**Computed transverse speed of sound, bulk modulus, elastic constant C13 and shear modulus for crystals of two elements**

Calculated values, PET-OMat-S in UPET: transverse speed of sound, bulk modulus, elastic constant C13 and shear modulus for 16 crystals of two elements, one row per crystal.

```
crystal            transverse speed of sound (km/s)  bulk modulus (GPa)  C13 (GPa)  shear modulus (GPa)
Nb3W5 (R32)                                   2.210               231.3      200.7                   70
TaB2 (P6/mmm)                                 4.058               292.4      197.3                  200
NiPd (P-3m1)                                  2.216               176.2      124.6                   51
Nb4C5 (I4/m)                                  4.766               234.6      120.4                  147
CoNi2 (P-3m1)                                 3.291               194.4       99.0                   98
LuCu5 (P6/mmm)                                2.179               114.8       81.9                   45
Hf7V (P-6m2)                                  1.945               106.1       73.1                   48
Hf5Se4 (I4/m)                                 2.120                88.9       62.5                   47
MnRu3 (P4/mmm)                                3.482               121.2       59.0                  136
Si9Ge (I-4)                                   4.758                84.5       54.6                   59
In2S3 (R-3c)                                  2.154                69.9       45.6                   22
Mn2Fe (P-3m1)                                 2.870               137.3       44.4                   68
SiSn (R-3m)                                   2.157                47.7       33.4                   21
La5Sn3 (P6_3/mcm)                             1.884                42.2       27.7                   23
MgTe (R3m)                                    1.727                32.4       21.5                   11
TaSe4 (P4/mcc)                                2.049                48.2       12.2                   30
```

Crystals with a higher bulk modulus mostly have a higher elastic constant C13 as well, though not in every case. Compare Mn2Fe and Hf5Se4. The bulk modulus of Mn2Fe is higher (137.3 GPa against 88.9 GPa), and still its elastic constant C13 is lower (44.4 GPa against 62.5 GPa). The same kind of break shows up for MnRu3 and Hf7V. With 121.2 GPa, MnRu3 has a higher bulk modulus than Hf7V with 106.1 GPa, but MnRu3 ends up with the lower elastic constant C13, 59.0 GPa versus 73.1 GPa. For Nb3W5 and Nb4C5 the bulk modulus is almost the same (231.3 GPa, 234.6 GPa). The elastic constant C13 is not: 200.7 GPa for Nb3W5, 120.4 GPa for Nb4C5.